Calculated values of Debye temperature and Young's modulus for crystals that contain cobalt

The table lists the Debye temperature and Young's modulus of 10 crystals that contain cobalt, calculated with MACE-MPA-0 in MACE.

| crystal | structure | elastic Debye temperature (K) | Young's modulus (GPa) |
|---|---|---|---|
| ZnCoTe2 | R-3m | 219.29 | 65.08 |
| Co2CuTe4 | spinel | 240.30 | 79.86 |
| Co2PdPt | P2_1/m | 357.30 | 221.80 |
| ErCoAuB2 | I-4m2 | 366.62 | 200.42 |
| Co3Cu2Pd | P3m1 | 419.23 | 203.10 |
| AlCoCu | I4mm | 442.87 | 168.66 |
| Co4Pd | C2/m | 455.99 | 240.61 |
| MnFeCo3Ni3 | P4mm | 464.12 | 215.61 |
| ZrHfCo3NiSi4 | P2 | 493.76 | 243.39 |
| BeFeCo2 | Heusler | 545.29 | 242.56 |

Where the Debye temperature is higher, the Young's modulus is usually higher too. AlCoCu departs from this trend. Its Debye temperature is higher than that of Co2PdPt (442.87 K against 357.30 K), yet its Young's modulus is lower (168.66 GPa against 221.80 GPa). Values of the Debye temperature lie between 219.29 K, for ZnCoTe2, and 545.29 K, for BeFeCo2.